Here we compare volume per atom, density and maximum zone-centre phonon frequency without LO shift for 15 crystals of space group R3m. The values come from calculations with MACE-MPA-0, run in MACE. The mean atomic mass is not a calculated result. It follows from the formula. Keep in mind one limit. These calculations cannot tell whether every crystal here can be made. Some of them exist only on paper.

| crystal | volume per atom (Å³) | density (g/cm³) | max. phonon at Γ, no LO shift (cm⁻¹) | mean atomic mass (u) |
|---|---|---|---|---|
| TaNbV3Mn | 14.765 | 9.03 | 246 | 80 |
| Mg4Se3O | 23.320 | 3.12 | 533 | 44 |
| NbGaC2 | 13.531 | 5.73 | 494 | 47 |
| In2TeC | 25.162 | 6.09 | 454 | 92 |
| K2NbBr3Cl3 | 32.069 | 2.98 | 284 | 57 |
| Mg3Cd2Te2Se3 | 31.122 | 4.21 | 291 | 79 |
| ZnCdSe2 | 26.848 | 5.19 | 194 | 84 |
| MgGeSeC | 20.261 | 3.85 | 604 | 47 |
| GaInAsP | 25.222 | 4.78 | 328 | 73 |
| ZnCdO2 | 14.569 | 5.98 | 517 | 52 |
| CoNi2Ru | 11.884 | 9.69 | 257 | 69 |
| Li4GaAu2Pb | 16.983 | 8.54 | 343 | 87 |
| VGaC2 | 12.049 | 4.98 | 628 | 36 |
| HfNbAl4C5 | 11.714 | 5.66 | 692 | 40 |
| TaGaC2 | 13.436 | 8.49 | 574 | 69 |

As a rule, a higher mean atomic mass goes with a lower maximum zone-centre phonon frequency without LO shift. Some crystals may not follow it. In2TeC goes against this. Its mean atomic mass is higher than that of CoNi2Ru, 92 u against 69 u. Yet its maximum zone-centre phonon frequency without LO shift is higher: 454 cm⁻¹ against 257 cm⁻¹. Replace one element by the next one down its group: VGaC2 628 cm⁻¹, NbGaC2 494 cm⁻¹, TaGaC2 574 cm⁻¹. The maximum zone-centre phonon frequency without LO shift follows no single direction.